## Crystals of space group Amm2 that contain sulfur: calculated density and volume per atom

Calculations with PBEsol, run in VASP 6.6.1, gave the density and volume per atom of 10 crystals of space group Amm2 that contain sulfur, which are listed in the table. The column for mean atomic mass was filled in from the formulas, not from the calculations.

\begin{tabular}{lrrr}
\hline
crystal & density (g/cm³) & volume per atom (Å³) & mean atomic mass (u) \\
\hline
Pb10Te3Se3S4 & 8.1 & 28.941 & 141.0 \\
AgGaS2 & 5.3 & 18.927 & 60.4 \\
Mg2Zn2SeS3 & 3.4 & 21.654 & 44.3 \\
Cd3PbS4 & 5.2 & 26.951 & 84.1 \\
Sn6SeS5 & 5.6 & 23.489 & 79.3 \\
ScBi3S2O4 & 8.0 & 16.558 & 80.0 \\
CdHg3SeS3 & 7.1 & 26.179 & 111.2 \\
Mg3ZnSeS3 & 3.7 & 17.687 & 39.2 \\
ZnCd3TeSe2S & 5.5 & 27.207 & 90.0 \\
Zr3HfS8 & 4.9 & 19.933 & 59.1 \\
\hline
\end{tabular}

The mean atomic mass and the volume per atom mostly rose together: crystals with a higher mean atomic mass generally showed a larger volume per atom. Comparing ScBi3S2O4 with Mg2Zn2SeS3 went against the tendency: the mean atomic mass of ScBi3S2O4 was higher (80.0 u against 44.3 u), yet its volume per atom was smaller (16.558 Å³ against 21.654 Å³). In this set, the volume per atom was largest for Pb10Te3Se3S4, with 28.941 Å³, and smallest for ScBi3S2O4, with 16.558 Å³. The 3 crystals that contain cadmium had a mean volume per atom of 26.779 Å³, against 21.027 Å³ for the remaining crystals. For Sn6SeS5 and ScBi3S2O4, the mean atomic mass was almost the same (79.3 u and 80.0 u), while the volume per atom was clearly different (23.489 Å³ and 16.558 Å³).